The table lists ionisation energy and minimum direct gap for 16 films that contain oxygen. All values were calculated at the LDA level with CP2K. All calculations start from structures relaxed with PBEsol.

```json
[
  {"crystal": "SnO2(100)", "crystal structure": "rutile", "film": "11.9 Å", "ionisation energy (eV)": 8.4, "minimum direct gap (eV)": 1.3},
  {"crystal": "TiO2(010)", "crystal structure": "Pbca", "film": "9.2 Å", "ionisation energy (eV)": 8.2, "minimum direct gap (eV)": 2.5},
  {"crystal": "Sc2O3(0001)", "crystal structure": "P-3m1", "film": "16.6 Å", "ionisation energy (eV)": 7.4, "minimum direct gap (eV)": 4.0},
  {"crystal": "Al2Ga2SiO8(001)", "crystal structure": "C2/m", "film": "22.3 Å", "ionisation energy (eV)": 7.0, "minimum direct gap (eV)": 1.7},
  {"crystal": "PbSbAsO6(11-20)", "crystal structure": "P312", "film": "5.1 Å", "ionisation energy (eV)": 6.9, "minimum direct gap (eV)": 2.8},
  {"crystal": "V2O5(010)", "crystal structure": "Pmmn", "film": "17.3 Å", "ionisation energy (eV)": 6.9, "minimum direct gap (eV)": 1.4},
  {"crystal": "GaInO3(0001)", "crystal structure": "R-3", "film": "14.1 Å", "ionisation energy (eV)": 6.6, "minimum direct gap (eV)": 1.6},
  {"crystal": "Cd2SnO4(010)", "crystal structure": "Pbam", "film": "10.0 Å", "ionisation energy (eV)": 6.3, "minimum direct gap (eV)": 0.6},
  {"crystal": "AlGaO3(0001)", "crystal structure": "R-3", "film": "4.4 Å", "ionisation energy (eV)": 6.3, "minimum direct gap (eV)": 2.8},
  {"crystal": "Al2O3(110)", "crystal structure": "C2/m", "film": "11.3 Å", "ionisation energy (eV)": 5.7, "minimum direct gap (eV)": 2.7},
  {"crystal": "Sc2SnO5(001)", "crystal structure": "Cmcm", "film": "15.7 Å", "ionisation energy (eV)": 5.6, "minimum direct gap (eV)": 3.4},
  {"crystal": "PbGeO3(001)", "crystal structure": "C2/m", "film": "20.1 Å", "ionisation energy (eV)": 5.6, "minimum direct gap (eV)": 1.1},
  {"crystal": "TiSiN2O(010)", "crystal structure": "Cc", "film": "5.8 Å", "ionisation energy (eV)": 5.6, "minimum direct gap (eV)": 1.9},
  {"crystal": "AlAgO2(11-20)", "crystal structure": "R-3m", "film": "8.6 Å", "ionisation energy (eV)": 5.5, "minimum direct gap (eV)": 1.4},
  {"crystal": "Na3VO4(100)", "crystal structure": "I-42m", "film": "10.0 Å", "ionisation energy (eV)": 5.4, "minimum direct gap (eV)": 2.5},
  {"crystal": "Cu2O(111)", "crystal structure": "Pn-3m", "film": "7.3 Å", "ionisation energy (eV)": 5.3, "minimum direct gap (eV)": 0.6}
]
```

The table shows no clear link between ionisation energy and minimum direct gap. Al2O3(110) and PbGeO3(001) have nearly the same ionisation energy, 5.7 eV and 5.6 eV. Their minimum direct gap differs clearly: 2.7 eV against 1.1 eV.